I ran PBE+D3(BJ) calculations in VASP for 18 sheets that contain oxygen. The table gives the resulting band gap, electron affinity and energy above the bulk for each of them.

| crystal | form | band gap (eV) | electron affinity (eV) | energy above the bulk (J/m²) |
|---|---|---|---|---|
| Hg6Si2O7 | 2 layers | 1.706 | 4.1 | 0.97 |
| AsPO4 | single layer | 4.353 | 4.3 | 0.80 |
| Bi2S2O | 2 layers | 0.662 | 4.4 | 0.71 |
| CuH2SO5 | single layer | 0.604 | 6.3 | 0.70 |
| Sb2Te2O | single layer | 0.792 | 3.7 | 0.56 |
| Nb2O5 | single layer | 2.942 | 6.4 | 0.54 |
| WMoO4 | 2 layers | 0.966 | 5.4 | 0.47 |
| Li4I2O | single layer | 4.500 | 1.5 | 0.40 |
| NiPtO4 | 2 layers | 0.494 | 6.8 | 0.40 |
| ZrHfO4 | 2 layers | 4.385 | 3.4 | 0.36 |
| ZnWO4 | single layer | 3.552 | 4.1 | 0.35 |
| NiO2 | 4 layers | 0.886 | 7.1 | 0.34 |
| HfO2 | single layer | 4.905 | 3.0 | 0.33 |
| IO3 | single layer | 1.942 | 6.1 | 0.30 |
| YIO | 2 layers | 3.484 | 2.8 | 0.30 |
| CuAuO4F2 | single layer | 1.017 | 6.0 | 0.25 |
| SI2O6 | single layer | 2.126 | 5.3 | 0.23 |
| InClO | 2 layers | 2.494 | 5.1 | 0.21 |

The electron affinity ranges from 1.5 eV for Li4I2O up to 7.1 eV for NiO2. I see a tendency for electron affinity and band gap to move in opposite directions, with some exceptions. Compare Nb2O5 with Sb2Te2O: with electron affinity values of 6.4 eV and 3.7 eV, the electron affinity of Nb2O5 is larger. Its band gap, however, is larger, at 2.942 eV against 0.792 eV. The electron affinity of CuH2SO5 (6.3 eV) is close to that of Nb2O5 (6.4 eV). Their band gaps, 0.604 eV and 2.942 eV, differ clearly.